# Computed lattice parameter a, lattice parameter b and Young's modulus of selected crystals of space group Pc that contain tin

The following lattice parameter a, lattice parameter b and Young's modulus of 9 crystals of space group Pc that contain tin come from calculations I ran in MACE with MACE-MPA-0.

```
crystal      a (Å)  b (Å)  Young's modulus (GPa)
Si3Ge3Sn2    6.863  8.209                     81
Li2MgSnS4    6.499  6.915                     43
Si6GeSn4C    5.899  7.416                     60
RbKSnI6      8.293  8.369                      6
Cd2SiSnN4    5.587  7.092                    143
SnSiO4       5.581  8.113                     68
Li2GeSnN2O2  5.272  6.691                    112
Mg2GeSnN4    5.403  6.821                    164
Cd2GeSnAsP3  7.179  8.351                     49
```

At the top end of Young's modulus is Mg2GeSnN4 with 164 GPa. At the bottom end is RbKSnI6 with 6 GPa. Crystals with a higher Young's modulus mostly have a smaller lattice parameter a. The tendency does not hold for Si3Ge3Sn2 and Si6GeSn4C. Although Si3Ge3Sn2 has the higher Young's modulus, 81 GPa compared with 60 GPa, its lattice parameter a of 6.863 Å is larger than the 5.899 Å of Si6GeSn4C.

I cannot tell from these calculations whether every crystal listed can be made, and some are known only on paper.